Results on longitudinal speeds of sound for crystals of space group P4/nmm

For 9 crystals of space group P4/nmm, the longitudinal speeds of sound have been calculated with PBEsol, using GPAW. The results are collected in the table below. Unlike the other columns, the mean atomic mass was not calculated but derived from the formula.

```
crystal,longitudinal speed of sound (km/s),mean atomic mass (u)
CaClF,5.64,31.51
Mg4SiGe,6.61,32.99
SrMgSi,5.38,46.67
KNaSe,3.74,47.02
NaTiAs,4.27,48.59
RbKS,3.30,52.21
CsMgSb,2.89,92.99
WSiAs,5.36,95.62
HfSiTe,3.67,111.39
```

Among all entries, the longitudinal speed of sound is highest for Mg4SiGe, with 6.61 km/s, and lowest for CsMgSb, with 2.89 km/s. A higher longitudinal speed of sound is, for the most part, accompanied by a lower mean atomic mass. The comparison of WSiAs with KNaSe runs against this tendency. Although the longitudinal speed of sound of WSiAs is higher, at 5.36 km/s compared with 3.74 km/s, its mean atomic mass of 95.62 u is higher than the 47.02 u of KNaSe. Although the longitudinal speed of sound of KNaSe (3.74 km/s) is close to that of HfSiTe (3.67 km/s), their mean atomic masses differ markedly, at 47.02 u and 111.39 u.